We calculated the surface energy and mean nearest-neighbour distance of 15 films that contain nickel at the MACE-MPA-0 level with MACE 0.3.16. The values are listed in the table below.

| crystal | crystal structure | film | surface energy (J/m²) | mean nearest-neighbour distance (Å) |
|---|---|---|---|---|
| Ni3Sn3Bi(010) | Cm | 10.2 Å | 0.868 | 2.6155 |
| Ni3Ag2Sn2(010) | Cm | 4.0 Å | 0.873 | 2.4884 |
| CoNiCuSn(010) | P2_1/m | 4.3 Å | 1.065 | 2.4852 |
| La2AlGa3Ni2(100) | Cmmm | 4.2 Å | 1.075 | 2.5331 |
| NiPtGe(100) | Pmmn | 7.0 Å | 1.108 | 2.3817 |
| NiPdGe(100) | P4/nmm | 7.3 Å | 1.357 | 2.4227 |
| CoNi2Si6(10-10) | P-3m1 | 6.6 Å | 1.430 | 2.2966 |
| Ni3Sn(100) | Pmmn | 6.3 Å | 1.488 | 2.5527 |
| NiCu5(010) | C2/m | 3.6 Å | 1.532 | 2.4457 |
| NbAl2Ni(100) | I-4m2 | 3.8 Å | 1.619 | 2.5004 |
| VCoNiSi3(11-20) | R3m | 3.8 Å | 1.630 | 2.2645 |
| Al5NiPt2Ru2(110) | P4mm | 4.4 Å | 1.640 | 2.5383 |
| NiMoP2(11-20) | P6_3/mmc | 5.0 Å | 1.677 | 2.2856 |
| ZrNi(110) | Cmcm | 12.5 Å | 1.869 | 2.6250 |
| Ni2Cu3(001) | C2/m | 15.9 Å | 2.301 | 2.4632 |

The values of surface energy span the interval between 0.868 J/m², for Ni3Sn3Bi(010), and 2.301 J/m², for Ni2Cu3(001). Within this set, the surface energy shows no systematic dependence on the mean nearest-neighbour distance. Ni3Sn3Bi(010) and ZrNi(110) have almost the same mean nearest-neighbour distance (2.6155 Å and 2.6250 Å) but clearly different values of surface energy (0.868 J/m² and 1.869 J/m²). Of the crystals listed, 4 contain tin. Their surface energy averages 1.073 J/m², whereas the remaining crystals average 1.567 J/m².